This table gathers calculated values of mean nearest-neighbour distance and density for 16 crystals that contain aluminium. The calculations used SevenNet-0 and were run in SevenNet 0.13.0. Unlike the other columns, the mean atomic mass follows from the composition.

| crystal | mean atomic mass (u) | mean nearest-neighbour distance (Å) | density (g/cm³) |
|---|---|---|---|
| ScAlGaInN4 (P2/m) | 39.1 | 2.163 | 6.030 |
| AlAsN2O (Cc) | 29.2 | 1.755 | 3.418 |
| Al5In3N8 (Pm) | 37.0 | 1.956 | 4.890 |
| AlIn3Ni2Cu2 (I4mm) | 77.0 | 2.644 | 8.248 |
| Al3GaO6 (Cm) | 24.7 | 1.811 | 4.097 |
| AlGaInN3 (I4mm) | 42.3 | 2.013 | 6.220 |
| ScAlGa2O6 (P4/mmm) | 30.7 | 2.017 | 4.316 |
| AlIn2P3 (P3m1) | 58.3 | 2.474 | 3.958 |
| TaAl3 (I4/mmm) | 65.5 | 2.723 | 6.799 |
| Al2Ga3InAs6 (P3m1) | 69.0 | 2.496 | 4.646 |
| Al4CuPt (I422) | 61.1 | 2.603 | 6.465 |
| AlNi2As (Pmc2_1) | 54.8 | 2.373 | 6.760 |
| Mg3AlInO6 (R3m) | 28.2 | 1.997 | 3.827 |
| AlGaSbN (P-6m2) | 58.1 | 2.448 | 4.381 |
| LaAl2Ga2 (I4/mmm) | 66.5 | 2.732 | 5.356 |
| TaAlSi2O8 (I-4m2) | 32.7 | 1.693 | 5.449 |

The mean nearest-neighbour distance and the mean atomic mass broadly rise together: where the mean nearest-neighbour distance is larger, the mean atomic mass is mostly higher. Compare Mg3AlInO6 and TaAlSi2O8: the mean nearest-neighbour distance is larger for Mg3AlInO6 (1.997 Å against 1.693 Å), while the mean atomic mass of Mg3AlInO6 is lower (28.2 u against 32.7 u). Likewise, ScAlGa2O6 combines a larger mean nearest-neighbour distance than Al5In3N8 (2.017 Å compared with 1.956 Å) with a mean atomic mass that is lower (30.7 u compared with 37.0 u). The mean nearest-neighbour distance ranges from 1.693 Å for TaAlSi2O8 to 2.732 Å for LaAl2Ga2.